Below are minimum optical phonon frequency, volume per atom, basal-plane thermal expansion coefficient at 300 K and elastic constant C11 of 6 crystals of space group I4/mmm. They come from PET-OMAD-S calculations run in UPET 0.3.1.

```json
[
  {"crystal": "TaAl3", "min. optical phonon at Γ (cm⁻¹)": 168.0, "volume per atom (Å³)": 15.581, "basal-plane thermal expansion coefficient at 300 K (×10⁻⁶/K)": 15, "C11 (GPa)": 209.3},
  {"crystal": "NbGa3", "min. optical phonon at Γ (cm⁻¹)": 94.0, "volume per atom (Å³)": 15.455, "basal-plane thermal expansion coefficient at 300 K (×10⁻⁶/K)": 15, "C11 (GPa)": 205.3},
  {"crystal": "YC2", "min. optical phonon at Γ (cm⁻¹)": 313.7, "volume per atom (Å³)": 13.461, "basal-plane thermal expansion coefficient at 300 K (×10⁻⁶/K)": 12, "C11 (GPa)": 187.6},
  {"crystal": "Al3Ag", "min. optical phonon at Γ (cm⁻¹)": 110.8, "volume per atom (Å³)": 16.394, "basal-plane thermal expansion coefficient at 300 K (×10⁻⁶/K)": 31, "C11 (GPa)": 121.2},
  {"crystal": "InAu2", "min. optical phonon at Γ (cm⁻¹)": 79.2, "volume per atom (Å³)": 18.691, "basal-plane thermal expansion coefficient at 300 K (×10⁻⁶/K)": 22, "C11 (GPa)": 101.8},
  {"crystal": "Ca2Sb", "min. optical phonon at Γ (cm⁻¹)": 71.3, "volume per atom (Å³)": 30.438, "basal-plane thermal expansion coefficient at 300 K (×10⁻⁶/K)": 22, "C11 (GPa)": 64.6}
]
```

The volume per atom ranges from 13.461 Å³ for YC2 to 30.438 Å³ for Ca2Sb. Crystals with a higher minimum optical phonon frequency mostly have a smaller volume per atom. The tendency does not hold for TaAl3 and NbGa3. TaAl3 has a higher minimum optical phonon frequency (168.0 cm⁻¹ vs. 94.0 cm⁻¹). Its volume per atom is nonetheless larger (15.581 Å³ vs. 15.455 Å³).